## Point defects in crystals that contain nickel: calculated change in volume per atom and distance to the site's neighbours

For 8 point defects in crystals that contain nickel I computed the change in volume per atom and distance to the site's neighbours with PET-OMat-S. The calculations were carried out in UPET, and the table summarizes the results.

```
crystal,crystal structure,defect,change in volume (%),mean distance to neighbours (Å)
NiSi2,fluorite,25% Zn,7.499,2.499
Fe2Ni,I4/mmm,20% Zn,1.651,2.541
FeNi3,Cu3Au type,"Ti-doped, cell of 32 atoms",1.348,2.548
Ni3Pt,Cmmm,16.7% Cu,0.838,2.591
MnNi6Pd,P4/mmm,4.17% Zn,0.730,2.548
Ni,I4/mmm,"3.7% Zn, +1.5% biaxial strain in the (001) plane",0.539,2.510
Ni8Ge,I4/mmm,"Fe-doped, cell of 27 atoms",0.389,2.493
MnFe3Ni4,I4/mmm,16.7% Cr,-0.094,2.516
```

I see no systematic connection between the change in volume per atom and the distance to the site's neighbours in these data. In this set, the distance to the site's neighbours is largest for Ni3Pt with 16.7% Cu and smallest for Fe-doped Ni8Ge, at 2.591 Å and 2.493 Å respectively.